The table below lists the lattice parameter c and minimum optical phonon frequency of 10 crystals of space group Pmn2_1 that contain nitrogen, calculated with PET-OMat-S in UPET.

<table>
<tr><th>crystal</th><th>c (Å)</th><th>min. optical phonon at Γ (cm⁻¹)</th></tr>
<tr><td>TiWN</td><td>4.73</td><td>123</td></tr>
<tr><td>RuAsN</td><td>4.73</td><td>149</td></tr>
<tr><td>VMo2N3</td><td>4.90</td><td>145</td></tr>
<tr><td>VW2N3</td><td>4.91</td><td>100</td></tr>
<tr><td>Ta2VN3</td><td>5.01</td><td>127</td></tr>
<tr><td>TiSiN</td><td>5.09</td><td>119</td></tr>
<tr><td>HfTiN</td><td>5.12</td><td>71</td></tr>
<tr><td>ZrHfN</td><td>5.38</td><td>54</td></tr>
<tr><td>Ga2PN</td><td>5.77</td><td>78</td></tr>
<tr><td>In2PN</td><td>6.28</td><td>47</td></tr>
</table>

With almost equal lattice parameter c, 4.90 Å for VMo2N3 and 4.91 Å for VW2N3, the two crystals still differ clearly in minimum optical phonon frequency: 145 cm⁻¹ and 100 cm⁻¹. Sorting the table by lattice parameter c shows the minimum optical phonon frequency mostly decreasing as the lattice parameter c increases. The trend has exceptions. VMo2N3 has a larger lattice parameter c than TiWN (4.90 Å against 4.73 Å), yet its minimum optical phonon frequency, 145 cm⁻¹, is higher than that of TiWN, 123 cm⁻¹.